Below are 10 crystals of space group I4/mmm that contain silicon with their elastic constant C33, elastic constant C12 and formation energy. All values come from MACE-MPA-0 calculations run in MACE.

| crystal | C33 (GPa) | C12 (GPa) | formation energy (eV/atom) |
|---|---|---|---|
| YNbSi4 | 150 | 37 | -0.104 |
| K2La2Si3O10 | 151 | 103 | -2.826 |
| Co4PdSi10 | 216 | 101 | -0.433 |
| Co4IrSi10 | 229 | 92 | -0.488 |
| ThCo2Si2 | 244 | 91 | -0.809 |
| Ru2MoSi6 | 325 | 193 | -0.320 |
| NbSi2 | 429 | 130 | -0.465 |
| VSi2 | 463 | 155 | -0.428 |
| MoSi2 | 500 | 166 | -0.507 |
| WSi2 | 671 | 211 | -0.366 |

Sorting by elastic constant C12 roughly sorts by elastic constant C33 too: a higher elastic constant C12 mostly goes with a higher elastic constant C33. Compare K2La2Si3O10 and ThCo2Si2: the elastic constant C12 of K2La2Si3O10 is higher (103 GPa against 91 GPa), while its elastic constant C33 of 151 GPa is lower than the 244 GPa of ThCo2Si2. Crystals that contain cobalt (3 of them) average 95 GPa in elastic constant C12, compared with 142 GPa for the remaining entries. Of all entries, WSi2 reaches the highest elastic constant C12 with 211 GPa, while YNbSi4 stays at 37 GPa, the lowest value listed.